The table below gives the density, mean nearest-neighbour distance and maximum atomic spin moment for 10 crystals that contain tellurium. All numbers come from PBE calculations run in VASP 6.6.1.

```
crystal           density (g/cm³)  mean nearest-neighbour distance (Å)  max. spin moment of an atom (μB)
TbTe (rock salt)            7.688                                 3.14                               5.5
MnCdTe2 (C2/m)              6.642                                 2.90                               4.1
MnZnTe2 (C2/m)              6.504                                 2.85                               4.0
MnCdTe2 (I-42d)             5.160                                 2.77                               4.3
Mn3CdTe4 (R3m)              4.909                                 2.77                               4.4
TaVTeSe7 (P1)               6.475                                 2.63                               0.5
Mn2TeS (C2/m)               5.562                                 2.63                               4.1
Co3CuTe4 (P2/m)             8.421                                 2.61                               0.7
VSn3TeS7 (R3m)              4.267                                 2.52                               1.0
Fe2TeS (P-6m2)              6.745                                 2.43                               2.2
```

Knowing the density of a crystal in this table does not help much to guess its mean nearest-neighbour distance. The highest density in the table belongs to Co3CuTe4 (8.421 g/cm³). The lowest density belongs to VSn3TeS7 (4.267 g/cm³).